## Point defects in crystals that contain cadmium: change in volume per atom, distance to the site's neighbours and maximum gap near the Fermi level

The table lists the change in volume per atom, distance to the site's neighbours and maximum gap near the Fermi level of 14 point defects in crystals that contain cadmium, calculated with r2SCAN in the unnamed plane-wave code.

```
crystal	crystal structure	defect	change in volume (%)	mean distance to neighbours (Å)	max. gap near the Fermi level (eV)
In2CdO4	spinel	25% Ga	-4.7	2.0379	1.6
CdTe	wurtzite	12.5% Ge	-2.6	2.6507	0.8
CdHgS2	Pna2_1	Zn-doped, cell of 32 atoms	-1.8	2.3604	0.9
CdSnP2	I-42d	Ga-doped, cell of 32 atoms	-0.7	2.4011	0.6
Zn2Cd2SeS3	R3m	Mg-doped, cell of 48 atoms	-0.5	2.4306	1.1
Zn4Cd2Te3S3	Cm	Ga-doped, cell of 36 atoms	-0.4	2.5383	1.0
CdAg2GeTe4	I-42m	Ga-doped, cell of 32 atoms	-0.4	2.6336	0.2
ZnCdO2	Pmn2_1	12.5% In	-0.1	2.1010	0.5
Mg2Cd2Te3Se	C2	8.33% Sb	0.0	2.8062	1.5
CdS	R3m	In-doped, −0.75% biaxial strain in the (111) plane, cell of 32 atoms	0.8	2.5169	1.4
CdAs2	I4_122	Na-doped, cell of 24 atoms	1.7	2.8556	0.8
GaCd2AgTe4	I-42m	Pb-doped, cell of 32 atoms	2.5	2.9882	0.3
MgCdSe2	P3m1	I-doped, cell of 36 atoms	2.8	3.0069	1.9
Zn3Cd3TeSe5	P3m1	I-doped, cell of 36 atoms	3.2	2.9781	0.9
```

The largest distance to the site's neighbours in the table belongs to I-doped MgCdSe2 (3.0069 Å), the smallest to In2CdO4 with 25% Ga (2.0379 Å). The distance to the site's neighbours mostly follows the change in volume per atom. A crystal whose change in volume per atom is larger usually also has a larger distance to the site's neighbours. The tendency does not hold for ZnCdO2 with 12.5% In and CdTe with 12.5% Ge. With a change in volume per atom of -0.1 % against -2.6 %, ZnCdO2 with 12.5% In still has a distance to the site's neighbours of 2.1010 Å, which is smaller than the 2.6507 Å of CdTe with 12.5% Ge. The mean distance to the site's neighbours is 2.7658 Å for the 6 crystals that contain tellurium and 2.4638 Å for all others.